### Mean nearest-neighbour distance, Fermi velocity, shear modulus and bulk modulus for crystals that contain niobium

The table lists the mean nearest-neighbour distance, Fermi velocity, shear modulus and bulk modulus of 6 crystals that contain niobium, calculated with rev-vdW-DF2 in CP2K 2026.2.

| crystal | mean nearest-neighbour distance (Å) | mean Fermi velocity (×10⁵ m/s) | shear modulus (GPa) | bulk modulus (GPa) |
|---|---|---|---|---|
| NbB2 (P6/mmm) | 2.009 | 8.2 | 200 | 287.0 |
| NbN (rock salt) | 2.212 | 8.2 | 127 | 314.4 |
| ZrNbCN (P4/mmm) | 2.258 | 7.7 | 179 | 269.9 |
| Ta3Nb (Fm-3m) | 2.860 | 5.5 | 60 | 191.1 |
| TaNbW2 (F-43m) | 2.790 | 6.9 | 78 | 248.1 |
| NbP (P6_3/mmc) | 2.447 | 4.3 | 37 | 138.2 |

A higher Fermi velocity mostly goes with a higher bulk modulus in this table.